# Crystals of space group C2/m: Young's modulus, Poisson's ratio, formation energy and longitudinal speed of sound

Below, 14 crystals of space group C2/m are listed together with their Young's modulus, Poisson's ratio, formation energy and longitudinal speed of sound. All values were obtained from calculations with PET-OMat-S in UPET 0.3.1.

```
crystal     Young's modulus (GPa)  Poisson's ratio  formation energy (eV/atom)  longitudinal speed of sound (km/s)
ZrPt2SnS8                    58.5            0.247                     -0.6140                               3.625
Pd3Pt2                      115.2            0.402                     -0.0415                               4.044
K2BiSbS4                     57.3            0.252                     -0.7444                               4.106
Mg6Te5Se                     79.9            0.228                     -0.8730                               4.458
ZnNi3Pt2                    184.3            0.345                     -0.1836                               4.629
Fe2NiPt                     201.3            0.299                     -0.0911                               4.756
TaAsP                       192.6            0.252                     -0.5153                               5.040
TaNbMo2                     163.5            0.374                     -0.0760                               5.084
MnFeCo2Ni4                  226.3            0.294                     -0.0542                               5.887
Ni7RuSi4                    195.9            0.342                     -0.4958                               6.299
Zr2HfCN2                    367.3            0.237                     -1.5720                               6.909
HfTi2NbN4                   339.5            0.285                     -1.5847                               7.255
Ti6CN5                      414.0            0.244                     -1.6484                               9.670
Ti5CN4                      419.3            0.238                     -1.6196                               9.691
```

A higher formation energy is in general accompanied by a higher Poisson's ratio. The tendency is not followed by ZrPt2SnS8 and HfTi2NbN4. Although the formation energy of ZrPt2SnS8 is higher (-0.6140 eV/atom against -1.5847 eV/atom), its Poisson's ratio is lower than that of HfTi2NbN4 (0.247 against 0.285). The mean formation energy is -1.6062 eV/atom among the 4 crystals that contain nitrogen and -0.3689 eV/atom among the others. The formation energy ranges from -1.6484 eV/atom for Ti6CN5 to -0.0415 eV/atom for Pd3Pt2.